**Computed mean nearest-neighbour distance and surface energy across films with (001) faces**

The table below lists the mean nearest-neighbour distance and surface energy of 8 films with (001) faces, calculated with MACE-MPA-0 in MACE.

```
crystal,crystal structure,film,mean nearest-neighbour distance (Å),surface energy (J/m²)
TlCl(001),rock salt,19.0 Å,3.0461,0.085
NaMgAs(001),P4/nmm,21.6 Å,2.8395,0.274
Sr(001),fcc,18.0 Å,4.2510,0.281
LuBi(001),rock salt,12.5 Å,3.0605,0.424
CdO(001),rock salt,9.4 Å,2.3798,0.524
ScP(001),rock salt,15.9 Å,2.6260,0.857
OsS2(001),Pa-3,11.2 Å,2.2960,1.322
IrO2(001),rutile,4.8 Å,1.8929,2.079
```

As a general tendency, a larger mean nearest-neighbour distance goes with a lower surface energy in this table. One exception: Sr(001) has the larger mean nearest-neighbour distance (4.2510 Å against 3.0461 Å for TlCl(001)), yet its surface energy (0.281 J/m²) is higher than that of TlCl(001) (0.085 J/m²). The same break in the pattern appears for LuBi(001) and NaMgAs(001). LuBi(001)'s mean nearest-neighbour distance is larger, at 3.0605 Å against 2.8395 Å, whereas LuBi(001)'s surface energy is higher, at 0.424 J/m² against 0.274 J/m². Of all entries, Sr(001) has the largest mean nearest-neighbour distance at 4.2510 Å, while IrO2(001) has the smallest at 1.8929 Å.